Comparing bulk modulus, shear modulus and volume per atom across crystals that contain nickel

This table gives calculated bulk modulus, shear modulus and volume per atom for 18 crystals that contain nickel. All values come from PET-OMat-S calculations that we run in UPET 0.3.1.

```
crystal             bulk modulus (GPa)  shear modulus (GPa)  volume per atom (Å³)
Fe2CoNiB2 (Cm)                   237.8                107.4                 8.895
Ni2Ir2SiGe (P4mm)                214.8                 68.2                13.073
Ta2CoNiSi2 (R3m)                 195.1                 91.9                14.969
FeNi6Pt (Cmcm)                   188.9                 87.9                11.586
TaCo2Ni (Pmm2)                   187.8                 76.5                12.493
Fe2Ni9Pt (P-3m1)                 184.3                 90.3                11.414
Al2Ni5Cu (I4/mmm)                178.2                 83.3                11.365
Ni2Ir2SiGe (P3m1)                177.8                 19.5                13.066
Co2Ni (Cm)                       174.1                 95.9                10.783
NiCu9Pt2 (Cmmm)                  161.3                 56.0                12.422
Ni3PdSi8 (Pm-3m)                 138.2                 26.6                14.057
Fe3CoNi7Pd (Pmm2)                130.7                 92.2                11.412
Al5NiCu4 (C2/m)                  117.7                 64.5                13.707
Zr2NiAg (P4/mmm)                 110.0                 22.1                18.209
MnFeNiPd (Pmmm)                   90.2                 56.8                12.954
BaEuNi4P4 (C2/m)                  71.8                 29.4                17.249
ZnCr4NiSe8 (F-43m)                70.3                 28.3                20.391
Ni5Te8 (P-3m1)                    60.1                 28.7                21.580
```

The largest volume per atom we find is that of Ni5Te8, 21.580 Å³, and the smallest volume per atom is that of Fe2CoNiB2, 8.895 Å³. Most crystals follow one pattern here: the larger the volume per atom, the lower the shear modulus. The trend breaks for Ta2CoNiSi2 and NiCu9Pt2. Although the volume per atom of Ta2CoNiSi2 is larger (14.969 Å³, compared with 12.422 Å³ for NiCu9Pt2), the shear modulus of Ta2CoNiSi2 is higher (91.9 GPa, compared with 56.0 GPa). The 5 crystals that contain iron have a mean volume per atom of 11.252 Å³, while the others average 14.874 Å³.